### Table: bulk modulus and minimum direct gap of crystals of four elements

For 14 crystals of four elements, the bulk modulus and minimum direct gap were calculated with PBEsol using VASP. The results are tabulated below.

| crystal | structure | bulk modulus (GPa) | minimum direct gap (eV) |
|---|---|---|---|
| NbAg3Te3Se | R3m | 25 | 1.491 |
| AlGaTeS2 | Pmm2 | 28 | 2.308 |
| Mg2HgTe2S | P3m1 | 42 | 0.616 |
| CaMg2CdSe4 | Cm | 43 | 1.940 |
| Zn3TeSeS | Imm2 | 63 | 1.045 |
| Sr2AgAuO4 | C2/m | 92 | 1.537 |
| AlGaB2As4 | P-42m | 96 | 0.621 |
| Al2BAsP2 | I-4m2 | 97 | 0.679 |
| Li4YTaO6 | C2 | 106 | 3.961 |
| KLaTi2O6 | Amm2 | 174 | 2.045 |
| Sc2TaNbO8 | P2 | 179 | 3.694 |
| YSc2GaN4 | Cmmm | 195 | 0.402 |
| YSc2AlN4 | P2/m | 201 | 0.163 |
| Al3InB2N6 | P1 | 232 | 3.385 |

The minimum direct gap ranged from 0.163 eV for YSc2AlN4 up to 3.961 eV for Li4YTaO6. In this table, knowing the minimum direct gap of a crystal said little about its bulk modulus. For the 4 crystals that contain oxygen, the mean minimum direct gap came to 2.809 eV. For the remaining crystals it came to 1.265 eV.